# Results for crystals of space group P4mm: lattice parameter a, bulk modulus, elastic constant C13 and basal-plane product of resistivity and mean free path

Using the unnamed code, PBEsol calculations were carried out for 11 crystals of space group P4mm. The table holds their calculated lattice parameter a, bulk modulus, elastic constant C13 and basal-plane product of resistivity and mean free path.

| crystal | a (Å) | bulk modulus (GPa) | C13 (GPa) | basal-plane product of resistivity and mean free path (×10⁻¹⁶ Ω m²) |
|---|---|---|---|---|
| PtRhIr2 | 2.71 | 333.9 | 234.8 | 4.23 |
| Nb2W2CN | 3.12 | 316.0 | 204.8 | 10.23 |
| HfTaNbRu3 | 3.11 | 240.7 | 202.0 | 10.76 |
| TiTaNbRu3 | 3.05 | 244.3 | 187.7 | 9.87 |
| ZrTaNbRu3 | 3.10 | 224.5 | 177.8 | 10.28 |
| TaAlCoRh | 2.83 | 226.1 | 173.3 | 8.95 |
| Ni2Pt2SiGe | 3.57 | 220.9 | 171.5 | 26.42 |
| Al3NiAgIr | 2.91 | 158.2 | 134.8 | 15.93 |
| TiTaAlRu | 2.94 | 159.5 | 132.7 | 7.04 |
| TiNbAlW | 3.25 | 170.7 | 123.8 | 19.54 |
| HfTaV2Ge2 | 3.61 | 187.4 | 109.4 | 14.41 |

Ni2Pt2SiGe had the largest basal-plane product of resistivity and mean free path, at 26.42 ×10⁻¹⁶ Ω m², and PtRhIr2 the smallest, at 4.23 ×10⁻¹⁶ Ω m². The basal-plane product of resistivity and mean free path mostly rose with the lattice parameter a across the table. An exception appeared between Nb2W2CN and Al3NiAgIr. The lattice parameter a was 3.12 Å for Nb2W2CN and 2.91 Å for Al3NiAgIr, but the basal-plane product of resistivity and mean free path was 10.23 ×10⁻¹⁶ Ω m² and 15.93 ×10⁻¹⁶ Ω m², so the basal-plane product of resistivity and mean free path of Nb2W2CN was smaller. For Al3NiAgIr the lattice parameter a was 2.91 Å and the basal-plane product of resistivity and mean free path 15.93 ×10⁻¹⁶ Ω m². For TiTaAlRu the lattice parameter a was close, at 2.94 Å, but the basal-plane product of resistivity and mean free path was 7.04 ×10⁻¹⁶ Ω m².